The following table covers 11 crystals of space group Imm2. Their volume per atom, density and formation energy are not measured values but results of rVV10 calculations that I carried out with the unnamed plane-wave code.

```json
[
  {"crystal": "AgNO2", "volume per atom (Å³)": 13.64, "density (g/cm³)": 4.7, "formation energy (eV/atom)": -0.21},
  {"crystal": "Mo3SnTe6Se2", "volume per atom (Å³)": 26.49, "density (g/cm³)": 6.9, "formation energy (eV/atom)": -0.15},
  {"crystal": "WMo3Se8", "volume per atom (Å³)": 21.35, "density (g/cm³)": 7.2, "formation energy (eV/atom)": -0.56},
  {"crystal": "ReMo3S8", "volume per atom (Å³)": 18.47, "density (g/cm³)": 5.5, "formation energy (eV/atom)": -0.82},
  {"crystal": "B2PN", "volume per atom (Å³)": 12.92, "density (g/cm³)": 2.1, "formation energy (eV/atom)": -0.09},
  {"crystal": "Nb3MoS8", "volume per atom (Å³)": 19.77, "density (g/cm³)": 4.4, "formation energy (eV/atom)": -1.11},
  {"crystal": "AlB3N4", "volume per atom (Å³)": 10.31, "density (g/cm³)": 2.3, "formation energy (eV/atom)": -0.91},
  {"crystal": "TaMo3S8", "volume per atom (Å³)": 18.86, "density (g/cm³)": 5.3, "formation energy (eV/atom)": -1.01},
  {"crystal": "NbMo3Te6Se2", "volume per atom (Å³)": 25.65, "density (g/cm³)": 7.0, "formation energy (eV/atom)": -0.30},
  {"crystal": "B3SbN4", "volume per atom (Å³)": 13.77, "density (g/cm³)": 3.2, "formation energy (eV/atom)": -0.08},
  {"crystal": "NbMo3S8", "volume per atom (Å³)": 18.85, "density (g/cm³)": 4.7, "formation energy (eV/atom)": -1.01}
]
```

Of the crystals in the table, Mo3SnTe6Se2 has the largest volume per atom (26.49 Å³) and AlB3N4 the smallest (10.31 Å³). A higher density usually goes together with a larger volume per atom in this table. Compared with Nb3MoS8, ReMo3S8 has a higher density, 5.5 g/cm³ against 4.4 g/cm³. Its volume per atom, however, is smaller: 18.47 Å³ for ReMo3S8 and 19.77 Å³ for Nb3MoS8. Another case I found runs against the trend as well. For WMo3Se8 the density is 7.2 g/cm³ and for Mo3SnTe6Se2 it is 6.9 g/cm³, so WMo3Se8 has the higher density. Even so, the volume per atom of WMo3Se8, 21.35 Å³, is smaller than that of Mo3SnTe6Se2, 26.49 Å³. To obtain the density, I divide the mean atomic mass by the volume per atom. For masses in u and volumes in Å³, a factor of 1.6605 converts the result to g/cm³. The mean volume per atom is 21.35 Å³ for the 7 crystals that contain molybdenum and 12.66 Å³ for the others.